### Calculated values of bulk modulus and volume per atom across crystals that contain gallium

For 9 crystals that contain gallium, the bulk modulus and volume per atom were calculated with MACE-MPA-0 using MACE 0.3.16, and the results are collected in the table below.

| crystal | structure | bulk modulus (GPa) | volume per atom (Å³) |
|---|---|---|---|
| GaGe | zinc blende | 41.61 | 24.3 |
| GaIn3SbAs3 | Pmm2 | 49.50 | 29.7 |
| GaSb | wurtzite | 49.64 | 29.7 |
| Ga6BiSbAs4 | Pmn2_1 | 50.75 | 26.2 |
| AlGa3In2As3P3 | Cm | 69.04 | 24.0 |
| Ti3Al2Ga | P2/m | 124.39 | 16.0 |
| Ti4GaSn | P-6m2 | 134.88 | 17.3 |
| ScGa11Ge6O30 | P1 | 143.05 | 11.6 |
| Mn2GaCo4Si | R-3m | 185.91 | 11.4 |

Crystals with a larger volume per atom generally have a lower bulk modulus, although the trend is not without exceptions. The tendency does not hold for GaSb and GaGe. The volume per atom is 29.7 Å³ for GaSb and 24.3 Å³ for GaGe, while the bulk modulus is 49.64 GPa and 41.61 GPa respectively, so the bulk modulus of GaSb is higher. At 185.91 GPa, the bulk modulus of Mn2GaCo4Si is the highest in the set. At the other end, GaGe has a bulk modulus of 41.61 GPa.